Calculated band gap and formation energy of crystals of space group Imm2 that contain fluorine

Using Quantum ESPRESSO with PBE, the band gap and formation energy were calculated for 7 crystals of space group Imm2 that contain fluorine, and the results are gathered in the table. The mean atomic mass is not a calculated result but follows directly from the chemical formula.

| crystal | mean atomic mass (u) | band gap (eV) | formation energy (eV/atom) |
|---|---|---|---|
| Pd4S5F3 | 54 | 0.00 | -0.32 |
| Ni4S5F3 | 38 | 0.00 | -0.52 |
| Co4S5F3 | 38 | 0.00 | -0.65 |
| Zn4S5F3 | 40 | 0.00 | -0.76 |
| CsTlIF2 | 100 | 1.93 | -1.78 |
| CsTlBrF2 | 91 | 2.32 | -1.89 |
| CsTlClF2 | 82 | 2.33 | -1.95 |

The highest formation energy in the table belongs to Pd4S5F3 (-0.32 eV/atom), and the lowest to CsTlClF2 (-1.95 eV/atom). Broadly, crystals with a larger band gap tend to have a lower formation energy.

When a single element is replaced by the next heavier member of its group, the formation energy increases each time (CsTlClF2 -1.95 eV/atom, CsTlBrF2 -1.89 eV/atom, CsTlIF2 -1.78 eV/atom). Taken as a group, the 4 crystals that contain sulfur show a mean formation energy of -0.56 eV/atom. For the remaining crystals the mean is -1.87 eV/atom.